### Films with (001) faces that contain iodine: ionisation energy, electron affinity, band gap and mean nearest-neighbour distance

The table below gives calculated ionisation energy, electron affinity, band gap and mean nearest-neighbour distance for 10 films with (001) faces that contain iodine, obtained with PBEsol as implemented in GPAW.

```
crystal	crystal structure	film	ionisation energy (eV)	electron affinity (eV)	band gap (eV)	mean nearest-neighbour distance (Å)
LiI(001)	rock salt	5.9 Å	6.1	1.888	4.24	2.79
Li3Ag2I5(001)	–	15 Å, Ag at the surface	5.0	4.201	0.83	2.93
Ba2ICl3(001)	–	9 Å, I at the surface	6.5	2.220	4.24	3.07
CsI3(001)	Pnma	10.1 Å	5.9	4.038	1.88	3.12
InI(001)	Cmcm	11.7 Å	5.1	3.691	1.43	3.19
In3Tl2I5(001)	–	12 Å, Tl at the surface	5.0	3.559	1.48	3.24
KNa2I3(001)	–	10 Å, Na at the surface	6.1	2.673	3.47	3.28
BaI2(001)	Pnma	21.1 Å	5.6	2.361	3.21	3.45
KI(001)	rock salt	10.5 Å	5.7	1.704	4.01	3.47
Rb2KI3(001)	–	10 Å, Rb at the surface	5.5	1.479	3.99	3.50
```

Of the crystals listed, Rb2KI3(001) has the smallest electron affinity (1.479 eV) and Li3Ag2I5(001) the largest (4.201 eV). There is a broad tendency for a larger band gap to go with a smaller electron affinity.

One counter-example is Ba2ICl3(001), whose band gap of 4.24 eV is larger than the 3.99 eV of Rb2KI3(001). Even so, its electron affinity is larger, at 2.220 eV compared with 1.479 eV. Averaged over the 3 entries that contain potassium, the electron affinity is 1.952 eV, compared with 3.137 eV for the rest.